# Calculated elastic constant C44, Poisson's ratio and volume per atom of crystals that contain aluminium

We report calculated elastic constant C44, Poisson's ratio and volume per atom for 9 crystals that contain aluminium. Calculations used PET-OMAD-S in UPET 0.3.1.

```
crystal        structure  C44 (GPa)  Poisson's ratio  volume per atom (Å³)
ScAlP2              R-3m      48.51             0.29                17.102
AlGa2In2Sb5          R3m      20.16             0.27                31.041
AlInBi2             R-3m      29.78             0.35                27.657
MgAlAu2         P6_3/mmc      38.58             0.32                17.605
AlN          zinc blende     164.89             0.25                10.496
Al5In2P7             R3m      31.81             0.29                21.789
Al2BP3              P3m1      45.93             0.27                17.380
AlPtW6              Pm-3      99.38             0.29                15.348
CaAl2Se4             I-4      15.36             0.28                25.319
```

The volume per atom ranges from 10.496 Å³ for AlN to 31.041 Å³ for AlGa2In2Sb5. Crystals with a larger volume per atom tend to have a lower elastic constant C44. Compared with CaAl2Se4, AlGa2In2Sb5 has a larger volume per atom (31.041 Å³ against 25.319 Å³), while its elastic constant C44 is higher (20.16 GPa against 15.36 GPa). Mean volume per atom: 26.829 Å³ for the 3 crystals that contain indium, 17.208 Å³ for the rest.